We calculated the defect formation energy and density of states near the Fermi level of 9 strontium vacancies with PBE, using VASP 6.6.1, and collected the results in the table.

| crystal | crystal structure | defect | defect formation energy (eV) | DOS within 0.4 eV of the Fermi level (states/eV per atom) |
|---|---|---|---|---|
| SrGa2H2 | P-3m1 | Sr vacancy, cell of 29 atoms | 3.280 | 0.149 |
| SrAu2 | P6/mmm | Sr vacancy, cell of 35 atoms | 3.149 | 0.298 |
| SrPtSi | P2_13 | Sr vacancy, cell of 23 atoms | 3.060 | 0.353 |
| SrAg2 | Imma | Sr vacancy, cell of 23 atoms | 1.292 | 0.357 |
| Ba3Sr3GaBiO2 | P-4m2 | Sr vacancy (12-fold site), cell of 29 atoms | 0.309 | 0.363 |
| SrN2 | I4/mmm | Sr vacancy, cell of 23 atoms | 0.842 | 0.532 |
| SrLi4 | P6_3/mmc | Sr vacancy, cell of 29 atoms | 1.405 | 0.627 |
| Sr3Hg2 | P4/mbm | Sr vacancy (4-fold site), cell of 29 atoms | 0.913 | 0.843 |
| Sr3Mg2Zr3 | P-4m2 | Sr vacancy (14-fold site), cell of 31 atoms | 0.393 | 1.295 |

The Sr vacancy in Sr3Mg2Zr3 has the highest density of states near the Fermi level, 1.295 states/eV per atom, and the Sr vacancy in SrGa2H2 the lowest, 0.149 states/eV per atom. In most cases a crystal with a higher defect formation energy than another has a lower density of states near the Fermi level. One pair that goes against it is the Sr vacancy in Sr3Hg2 (defect formation energy 0.913 eV, density of states near the Fermi level 0.843 states/eV per atom) and the Sr vacancy in Ba3Sr3GaBiO2 (defect formation energy 0.309 eV, density of states near the Fermi level 0.363 states/eV per atom). The Sr vacancy in Sr3Hg2 has the higher defect formation energy, yet its density of states near the Fermi level is higher.

All defects here are neutral. Their energies assume that atoms are exchanged with the pure elements.